## Films with (010) faces: calculated work function and density of states near the Fermi level

For this part of the work we calculated the work function and density of states near the Fermi level of 16 films with (010) faces, using PBE as implemented in PySCF, and the results are collected in the table below. Structural relaxation had already been carried out with PBEsol before these values were calculated.

| crystal | crystal structure | film | work function (eV) | DOS within 0.2 eV of the Fermi level (states/eV per atom) |
|---|---|---|---|---|
| PtIr(010) | – | 8 Å, Ir at the surface | 5.61 | 1.36 |
| PdPtSi2(010) | Pmc2_1 | 6.0 Å | 4.96 | 0.50 |
| MoP2(010) | Cmc2_1 | 16.7 Å | 4.93 | 0.23 |
| Co3Te4Se2(010) | – | 9 Å, Se at the surface | 4.92 | 0.83 |
| AgPt2Ir(010) | – | 8 Å, Ag at the surface | 4.88 | 1.09 |
| TaNbAsP(010) | Imm2 | 6.8 Å | 4.81 | 0.51 |
| AuSe(010) | C2/m | 5.6 Å | 4.72 | 0.40 |
| WMo2Si6(010) | Immm | 7.8 Å | 4.57 | 0.50 |
| Si2Ge3Pb(010) | Imm2 | 18.4 Å | 4.40 | 0.16 |
| PtGe2(010) | – | 12 Å, Ge at the surface | 4.35 | 0.44 |
| HfIn(010) | Pnma | 6.1 Å | 4.31 | 1.11 |
| NbWSi4(010) | P2_1/m | 9.1 Å | 4.24 | 0.54 |
| TiGe2(010) | Immm | 5.3 Å | 4.04 | 0.71 |
| Pt2Ge3Pb(010) | – | 12 Å, Pb at the surface | 4.03 | 0.51 |
| HfTaSi(010) | Ima2 | 9.5 Å | 3.49 | 0.83 |
| LaSi(010) | Pnma | 7.9 Å | 2.89 | 0.70 |

Among these crystals, PtIr(010) has the highest density of states near the Fermi level, at 1.36 states/eV per atom, while Si2Ge3Pb(010) has the lowest, at 0.16 states/eV per atom. The work function and the density of states near the Fermi level do not appear to be connected in any clear way for these crystals. MoP2(010) and AgPt2Ir(010) have almost the same work function (4.93 eV and 4.88 eV), yet their density of states near the Fermi level differs clearly, at 0.23 states/eV per atom and 1.09 states/eV per atom.